**Elastic constant C44 and elastic constant C12 for crystals that contain lithium**

The table below gives the elastic constant C44 and elastic constant C12 of 12 crystals that contain lithium, which I calculated with PET-OMat-S in UPET.

| crystal | C44 (GPa) | C12 (GPa) |
|---|---|---|
| LiGaS2 (I-42d) | 35.1 | 27.54 |
| LiPd2Sn (Heusler) | 51.6 | 104.62 |
| Li18Ga5Si3 (P3m1) | 15.6 | 25.26 |
| Li2GdIn (Heusler) | 36.9 | 24.46 |
| Li3PdOs3O8 (R-3m) | 14.2 | 136.42 |
| RbKLiInCl6 (F-43m) | 12.7 | 16.17 |
| Li2InCu (Heusler) | 36.6 | 38.98 |
| LiRu3Si2 (P6/mmm) | 93.2 | 138.72 |
| LiNi2Si (Heusler) | 112.1 | 139.96 |
| LiAgCl2 (P3m1) | 6.0 | 18.46 |
| LiGa2Ru (Heusler) | 79.9 | 101.77 |
| LiMgSb (P6_3mc) | 13.4 | 28.31 |

Where the elastic constant C44 is higher, the elastic constant C12 tends to be higher too. Li2GdIn and Li3PdOs3O8 go against this: Li2GdIn has the higher elastic constant C44 of the two (36.9 GPa against 14.2 GPa), yet its elastic constant C12 is lower (24.46 GPa against 136.42 GPa). I find the largest value of elastic constant C12 for LiNi2Si, 139.96 GPa, and the smallest for RbKLiInCl6, 16.17 GPa.